The following table gives band gap, surface energy, mean nearest-neighbour distance and net spin moment per atom for 6 films with (11-20) faces, as calculated by the unnamed code at the PBEsol level.

```
crystal           crystal structure   film  band gap (eV)  surface energy (J/m²)  mean nearest-neighbour distance (Å)  net moment per atom (μB)
CoNiPd(11-20)                  P3m1  6.5 Å           0.00                   2.17                                 2.40                     0.988
FeCoNi(11-20)                  P3m1  6.2 Å           0.00                   2.71                                 2.37                     1.715
Gd2O3(11-20)                  P-3m1  5.6 Å           1.66                   1.46                                 2.20                     2.800
Ti2Al3Co3(11-20)                R3m  4.1 Å           0.00                   1.67                                 2.41                     0.504
CsNiCl3(11-20)             P6_3/mmc  7.1 Å           1.01                   0.17                                 2.55                     0.400
Mn3Cd2Te5(11-20)                R3m  4.5 Å           0.37                   0.30                                 2.66                     1.500
```

Crystals with a larger mean nearest-neighbour distance tend to have a smaller net spin moment per atom. Mn3Cd2Te5(11-20) and Ti2Al3Co3(11-20) do not follow this tendency. The mean nearest-neighbour distance of Mn3Cd2Te5(11-20) is larger (2.66 Å vs. 2.41 Å), yet its net spin moment per atom is larger than that of Ti2Al3Co3(11-20) (1.500 μB vs. 0.504 μB). The largest mean nearest-neighbour distance in the table is that of Mn3Cd2Te5(11-20) (2.66 Å), the smallest that of Gd2O3(11-20) (2.20 Å).